**Results for crystals of space group R3m: density and volume per atom**

The following 10 crystals of space group R3m were calculated with PBEsol in SIESTA, and the table gives their density and volume per atom.

| crystal | density (g/cm³) | volume per atom (Å³) |
|---|---|---|
| AlAgO2 | 5.60 | 12.37 |
| WMoC | 13.19 | 12.24 |
| Ge4PbTe2Se3 | 6.44 | 25.52 |
| ZnSiN2 | 4.79 | 10.52 |
| ZnCdO2 | 6.25 | 13.93 |
| Zn3CdSe2S2 | 4.89 | 22.54 |
| In5As4P | 5.34 | 28.13 |
| MgZnO2 | 4.23 | 11.95 |
| GaCu3Ag3Sb | 9.21 | 15.90 |
| Ag3Au3Sn2 | 12.68 | 18.85 |

At the upper end of the volume per atom range is In5As4P with 28.13 Å³. At the lower end is ZnSiN2 with 10.52 Å³. No clear relation between the volume per atom and the density is apparent in this table. The density follows from mean atomic mass over volume per atom. For mass in u and volume in Å³, a factor of 1.6605 converts the result to g/cm³. A similar volume per atom does not imply a similar density: AlAgO2 and WMoC have volumes per atom of 12.37 Å³ and 12.24 Å³, but densities of 5.60 g/cm³ and 13.19 g/cm³. For the 3 crystals in the table that contain oxygen, the volume per atom averages 12.75 Å³. The remaining crystals average 19.10 Å³.